**The band gaps of crystals that contain aluminium**

None of the numbers in this table were measured. They are the band gaps of 9 crystals that contain aluminium, computed with PBEsol+D3 in PySCF. These calculations start from structures that had already been relaxed, using PBE rather than the method applied here. The mean atomic mass was not computed in the calculations but derived from the formula.

| crystal | band gap (eV) | mean atomic mass (u) |
|---|---|---|
| Al3GaP4 (P-43m) | 1.6 | 34.32 |
| AlGa3P4 (P-43m) | 1.5 | 45.01 |
| AlP (zinc blende) | 1.5 | 28.98 |
| GaAlP2 (P-4m2) | 1.5 | 39.66 |
| Al3As2P (P3m1) | 1.3 | 43.63 |
| AlCuTe2 (I-42d) | 1.0 | 86.43 |
| Al3SbAs2 (P3m1) | 0.5 | 58.76 |
| Al6SbAs5 (P3m1) | 0.5 | 54.86 |
| Al3Ga3Sb2As4 (Pm) | 0.0 | 69.44 |

On the whole, the mean atomic mass and the band gap move in opposite directions: where the mean atomic mass is higher, the band gap is usually smaller. The tendency does not hold everywhere. Compared with Al3SbAs2, AlCuTe2 has a higher mean atomic mass (86.43 u against 58.76 u) but a larger band gap (1.0 eV against 0.5 eV). Band gaps calculated with PBEsol+D3 are usually smaller than measured ones.